Here we look at 12 crystals of space group I4/mmm. Their density of states near the Fermi level and Fermi velocity, as listed below, are results of calculations with PBE, performed in FLEUR. These calculations start from crystal structures that had been relaxed with PBEsol. The column of mean atomic masses requires no calculation of this kind, since it is determined by the formula alone.

```
crystal,DOS within 0.2 eV of the Fermi level (states/eV per atom),mean Fermi velocity (×10⁵ m/s),mean atomic mass (u)
NbW2,0.39,8.4,153.5
TaW2,0.38,8.3,182.9
NbGe2,0.30,7.0,79.4
CaMg2,0.55,6.6,29.6
Ta2AgRu,0.71,5.0,142.7
NbGe3,0.75,4.9,77.7
WGe2,0.28,4.6,109.7
TaNi2,0.43,4.2,99.4
Pd,1.49,4.2,106.4
MoGe2,0.23,4.0,80.4
Hf2Cd,0.66,3.6,156.5
NbGa3,0.15,3.5,75.5
```

The density of states near the Fermi level ranges from 0.15 states/eV per atom for NbGa3 to 1.49 states/eV per atom for Pd. Knowing the mean atomic mass of a crystal in this table does not allow a reliable guess at its density of states near the Fermi level.